Listed here are 8 point defects in crystals that contain titanium together with their maximum gap near the Fermi level and substitution energy, as calculated in Quantum ESPRESSO at the PBE level.

| crystal | crystal structure | defect | max. gap near the Fermi level (eV) | substitution energy (eV) |
|---|---|---|---|---|
| TiNiSn | I-4m2 | Ir-doped, +0.75% biaxial strain in the (001) plane, cell of 24 atoms | 0.31 | 0.017 |
| TiSnPb2O6 | P4mm | In-doped, cell of 40 atoms | 1.56 | 1.161 |
| Sr2HfTiO6 | I4/m | N-doped, cell of 40 atoms | 1.59 | 5.276 |
| TiZn2O4 | P4_122 | Cu-doped, cell of 28 atoms | 1.73 | 2.526 |
| Mg2TiGeO6 | R3 | Cu-doped, cell of 40 atoms | 1.81 | 5.222 |
| Ba2SrTi3O9 | Cm | Ta-doped, cell of 30 atoms | 2.09 | 0.485 |
| MgTiB2O6 | R-3 | Zr-doped, cell of 40 atoms | 2.81 | -1.079 |
| TiO2 | Fd-3m | Ge-doped, cell of 24 atoms | 3.41 | 4.354 |

In terms of maximum gap near the Fermi level, Ge-doped TiO2 comes top with 3.41 eV and Ir-doped TiNiSn bottom with 0.31 eV. In this table there is no clear relation between the substitution energy and the maximum gap near the Fermi level. These are neutral defects, with energies calculated for atoms exchanged with the pure elements.